### Electron affinity, ionisation energy and minimum direct gap of films that contain nitrogen

The electron affinity, ionisation energy and minimum direct gap in this table came from BLYP calculations run in SIESTA 5.4.2, one for each of the 8 films that contain nitrogen. The structures we used had already been relaxed with PBE, a different method from the one used here.

| crystal | crystal structure | film | electron affinity (eV) | ionisation energy (eV) | minimum direct gap (eV) |
|---|---|---|---|---|---|
| YSc4N5(010) | Immm | 9.2 Å | 2.655 | 2.86 | 0.207 |
| In2PN(110) | – | 8 Å, N at the surface | 4.289 | 4.50 | 0.226 |
| ZnGeN2(11-20) | R3m | 6.4 Å | 4.580 | 5.35 | 0.789 |
| AlGaIn2N4(010) | Cm | 8.4 Å | 4.159 | 5.09 | 0.933 |
| B4AsPN2(11-20) | R3m | 5.9 Å | 3.732 | 4.70 | 0.963 |
| YScInN3(11-20) | P3m1 | 10.1 Å | 2.208 | 3.21 | 1.003 |
| CaZrPN(11-20) | R3m | 3.5 Å | 2.076 | 3.79 | 1.791 |
| ScAl2N3(0001) | P-3m1 | 12.7 Å | 0.339 | 3.64 | 3.444 |

For minimum direct gap, the range ran from 0.207 eV for YSc4N5(010) up to 3.444 eV for ScAl2N3(0001). When we lined up minimum direct gap against electron affinity, the crystals with a larger minimum direct gap mostly had a smaller electron affinity, though not in every case. Take ZnGeN2(11-20) and YSc4N5(010). ZnGeN2(11-20) had a larger minimum direct gap (0.789 eV vs. 0.207 eV) but a larger electron affinity (4.580 eV vs. 2.655 eV), which went against the trend.